### The minimum direct gaps of crystals of space group Imm2 that contain sulfur

For 11 crystals of space group Imm2 that contain sulfur, the minimum direct gaps were calculated with r2SCAN using GPAW and are given below. Unlike the other columns, the mean atomic mass comes directly from the formula, not from the calculations.

| crystal | minimum direct gap (eV) | mean atomic mass (u) |
|---|---|---|
| Cd2HgTe2S | 0.511 | 118.8 |
| Zn4CdSe4S | 1.748 | 72.2 |
| MgCd2S3 | 2.217 | 57.6 |
| CdHg4S5 | 0.171 | 107.5 |
| Zn2BeTeS2 | 1.945 | 55.2 |
| Na3LiZn2S4 | 2.130 | 33.5 |
| Zn2BeSeS2 | 3.189 | 47.1 |
| Cd2HgSeS2 | 0.689 | 94.8 |
| Cd3SeS2 | 1.271 | 80.1 |
| AlGaTeS2 | 2.514 | 57.7 |
| BeCd2SeS2 | 2.032 | 62.8 |

Crystals with a larger minimum direct gap tend to have a lower mean atomic mass. The trend does not hold for AlGaTeS2 and Zn2BeTeS2. Although the minimum direct gap of AlGaTeS2 is larger (2.514 eV versus 1.945 eV), its mean atomic mass, 57.7 u, is higher than that of Zn2BeTeS2, 55.2 u. The largest minimum direct gap belongs to Zn2BeSeS2 (3.189 eV), the smallest to CdHg4S5 (0.171 eV).